Table of lattice parameters a for crystals with the cubic perovskite structure that contain fluorine

This table holds calculated lattice parameters a for 7 crystals with the cubic perovskite structure that contain fluorine. The method is PBE+U, and the program is VASP 6.6.1. Unlike the other columns, the mean atomic mass is taken from the formula alone.

```
crystal,a (Å),mean atomic mass (u)
KNiF3,4.052,31.0
KZnF3,4.074,32.3
RbNiF3,4.117,40.2
InNiF3,4.133,46.1
CsMgF3,4.247,42.8
CsMnF3,4.398,49.0
CsCaF3,4.583,46.0
```

Crystals with a larger lattice parameter a mostly have a higher mean atomic mass too. Compare CsMgF3 and InNiF3. The lattice parameter a of CsMgF3 is larger, 4.247 Å against 4.133 Å, but its mean atomic mass is lower: 42.8 u against 46.1 u. The lattice parameter a ranges from 4.052 Å for KNiF3 up to 4.583 Å for CsCaF3.